### Computed density and lattice parameter a of crystals with the bcc structure

The table lists the density and lattice parameter a of 11 crystals with the bcc structure. All values were calculated with PBE in VASP.

```json
[
  {"crystal": "H", "density (g/cm³)": 0.56, "a (Å)": 1.8106},
  {"crystal": "B", "density (g/cm³)": 2.92, "a (Å)": 2.3083},
  {"crystal": "Ag", "density (g/cm³)": 9.95, "a (Å)": 3.3026},
  {"crystal": "Gd", "density (g/cm³)": 7.88, "a (Å)": 4.0462},
  {"crystal": "Tm", "density (g/cm³)": 8.25, "a (Å)": 4.0818},
  {"crystal": "Be", "density (g/cm³)": 1.91, "a (Å)": 2.5012},
  {"crystal": "Rh", "density (g/cm³)": 11.79, "a (Å)": 3.0721},
  {"crystal": "Cu", "density (g/cm³)": 8.74, "a (Å)": 2.8891},
  {"crystal": "Yb", "density (g/cm³)": 8.39, "a (Å)": 4.0922},
  {"crystal": "Nb", "density (g/cm³)": 8.52, "a (Å)": 3.3111},
  {"crystal": "Na", "density (g/cm³)": 1.03, "a (Å)": 4.1917}
]
```

Knowing the density of a crystal here does not help predict its lattice parameter a. Na has the largest lattice parameter a in the table, 4.1917 Å. H has the smallest lattice parameter a, 1.8106 Å.